**Calculation of Grüneisen parameter and longitudinal speed of sound for crystals with the antifluorite structure**

In the table, calculated values of the Grüneisen parameter and longitudinal speed of sound are given for 6 crystals with the antifluorite structure. The calculations were performed with VASP at the LDA level.

| crystal | Grüneisen parameter at 300 K | longitudinal speed of sound (km/s) |
|---|---|---|
| Mg2Si | 1.341 | 7.70 |
| Li2O | 1.328 | 9.60 |
| Na2S | 1.328 | 5.52 |
| K2S | 1.255 | 4.40 |
| Li2S | 1.199 | 7.33 |
| Li2Te | 1.163 | 3.93 |

The Grüneisen parameter and the longitudinal speed of sound are found to rise together in most cases. A departure from this tendency is seen for Mg2Si and Li2O. Although the Grüneisen parameter of Mg2Si (1.341) is larger than that of Li2O (1.328), its longitudinal speed of sound is lower, at 7.70 km/s against 9.60 km/s. Descending one group in the series Li2S 1.199, Na2S 1.328, K2S 1.255, with all other elements unchanged, the Grüneisen parameter is not altered in a consistent direction. When the crystals are divided according to whether they contain lithium, mean Grüneisen parameters of 1.230 (for the 3 that do) and 1.308 (for the others) are found. The Grüneisen parameter ranges from 1.163 for Li2Te to 1.341 for Mg2Si.